The table below gives the surface energy and mean nearest-neighbour distance of 8 films with (010) faces, all calculated with PET-OMAD-S in UPET.

```
crystal	crystal structure	film	surface energy (J/m²)	mean nearest-neighbour distance (Å)
ZnCd2Hg2S5(010)	Cm	4.1 Å	0.284	2.3708
PbTe(010)	NiAs type	3.9 Å	0.421	3.1328
Nb2S5(010)	Pmmn	22.6 Å	0.555	2.2700
Al2GaIn3As3P3(010)	Cm	12.3 Å	0.732	2.4176
NaLiAl2Se4(010)	C222_1	9.6 Å	0.930	2.4729
HfSiO4(010)	Cmmm	13.0 Å	1.295	1.8424
TaNbP2(010)	Imm2	8.4 Å	2.900	2.4597
W3Mo(010)	P2_1/m	4.4 Å	3.230	2.5896
```

Of the crystals listed, PbTe(010) has the largest mean nearest-neighbour distance, at 3.1328 Å, and HfSiO4(010) the smallest, at 1.8424 Å. The mean nearest-neighbour distance and the surface energy show no clear relation in this table.